Crystals that contain oxygen and their volumes per atom

This table covers volumes per atom for 12 crystals that contain oxygen. The numbers come from calculations. They were run in UPET 0.3.1 with PET-OMAD-S. The mean atomic mass is known from the formula alone. The calculations do not produce it.

| crystal | volume per atom (Å³) | mean atomic mass (u) |
|---|---|---|
| LiO (P-6m2) | 8.24 | 11 |
| LiNbGeO5 (Pnma) | 12.26 | 32 |
| TiGe3O8 (Immm) | 9.66 | 33 |
| Li2TaVO6 (R-3) | 9.81 | 34 |
| Sr2YSbO6 (Fm-3m) | 14.25 | 48 |
| Sc2ZrPbO6 (R32) | 12.64 | 48 |
| KLaHfTiO6 (F-43m) | 12.73 | 50 |
| Al2In2CdHgO8 (Pm) | 12.34 | 52 |
| WGeO4 (Pnna) | 13.03 | 53 |
| Nb2PbO6 (P-31m) | 14.27 | 54 |
| ReWO6 (P4/mbm) | 13.35 | 58 |
| Ta2O5 (I4/mmm) | 18.82 | 63 |

The top value of the volume per atom belongs to Ta2O5: 18.82 Å³. The bottom value belongs to LiO: 8.24 Å³. The volume per atom tends to follow the mean atomic mass. Crystals whose mean atomic mass is higher mostly have a volume per atom that is larger. Not every pair fits. Al2In2CdHgO8 has the higher mean atomic mass, 52 u compared with 48 u for Sr2YSbO6. Its volume per atom, 12.34 Å³, is smaller than the 14.25 Å³ of Sr2YSbO6. Consider the crystals that contain lithium. There are 3 of them. On average their volume per atom is 10.10 Å³, against 13.45 Å³ for the others.